For 13 crystals that contain lead, the table gives the Poisson's ratio and bulk modulus. These are calculated values, obtained with MACE-MPA-0 in MACE 0.3.16.

```json
[
  {"crystal": "SrCa2PbO", "structure": "P4/mmm", "Poisson's ratio": 0.2059, "bulk modulus (GPa)": 49.98},
  {"crystal": "SrPb3", "structure": "Cu3Au type", "Poisson's ratio": 0.2769, "bulk modulus (GPa)": 31.09},
  {"crystal": "Pb5SeS4", "structure": "R-3m", "Poisson's ratio": 0.2862, "bulk modulus (GPa)": 48.42},
  {"crystal": "TiSiPb2O6", "structure": "Fm-3m", "Poisson's ratio": 0.2954, "bulk modulus (GPa)": 187.36},
  {"crystal": "TaPbAsO6", "structure": "P312", "Poisson's ratio": 0.3014, "bulk modulus (GPa)": 91.20},
  {"crystal": "CuPbS2", "structure": "P4/mmm", "Poisson's ratio": 0.3100, "bulk modulus (GPa)": 63.83},
  {"crystal": "ZrTiPb2O6", "structure": "Amm2", "Poisson's ratio": 0.3282, "bulk modulus (GPa)": 65.00},
  {"crystal": "LiPbIO", "structure": "C2/m", "Poisson's ratio": 0.3297, "bulk modulus (GPa)": 17.90},
  {"crystal": "CuPbO2", "structure": "P4/mmm", "Poisson's ratio": 0.3396, "bulk modulus (GPa)": 103.44},
  {"crystal": "Sn9Pb3O16", "structure": "C222", "Poisson's ratio": 0.3474, "bulk modulus (GPa)": 44.13},
  {"crystal": "BaNb2PbO6", "structure": "Fm-3m", "Poisson's ratio": 0.3479, "bulk modulus (GPa)": 166.87},
  {"crystal": "GePb2C", "structure": "P-4m2", "Poisson's ratio": 0.3569, "bulk modulus (GPa)": 54.54},
  {"crystal": "LiPb2IO6", "structure": "Fm-3m", "Poisson's ratio": 0.3795, "bulk modulus (GPa)": 85.39}
]
```

The Poisson's ratio ranges from 0.2059 for SrCa2PbO up to 0.3795 for LiPb2IO6. The bulk modulus and the Poisson's ratio do not appear to be related in any clear way here.